Elastic constant C33 and maximum zone-centre phonon frequency without LO shift across crystals of two elements

For 13 crystals of two elements we have calculated the elastic constant C33 and maximum zone-centre phonon frequency without LO shift with MACE-MPA-0, using MACE, and the results are collected in the following table.

```
crystal          C33 (GPa)  max. phonon at Γ, no LO shift (cm⁻¹)
Nb3Ni4 (I4/mmm)     279.68                                   204
TiCu (WC type)      187.97                                   226
LaGa2 (P6/mmm)      101.69                                   223
B6Sb (R-3m)         265.64                                   869
Cd7Sn (P4/mmm)       52.13                                   107
CaEu (WC type)       34.62                                   118
TaB2 (I4_1/amd)     679.73                                   727
Cu2Si (P-62m)       177.54                                   322
Ge5Pb (P3m1)        101.76                                   248
Si9Ge (I-4)         125.14                                   414
CoCu (P-3m1)        284.43                                   247
MoB2 (I4_1/amd)     570.58                                   769
BaPb5 (P6/mmm)       41.50                                    94
```

Of the crystals in the table, B6Sb has the highest maximum zone-centre phonon frequency without LO shift, 869 cm⁻¹, and BaPb5 the lowest, 94 cm⁻¹. In most cases, a crystal with a higher elastic constant C33 also has a higher maximum zone-centre phonon frequency without LO shift, though this should be read as a tendency rather than a strict rule. Looking closely, Nb3Ni4 and Ge5Pb do not fit the pattern. The elastic constant C33 is 279.68 GPa for Nb3Ni4 and 101.76 GPa for Ge5Pb, while the maximum zone-centre phonon frequency without LO shift is 204 cm⁻¹ for Nb3Ni4 and 248 cm⁻¹ for Ge5Pb, so the maximum zone-centre phonon frequency without LO shift of Nb3Ni4 is lower. If we separate out the 3 crystals that contain boron, their mean maximum zone-centre phonon frequency without LO shift comes to 788 cm⁻¹, compared with 220 cm⁻¹ for the others.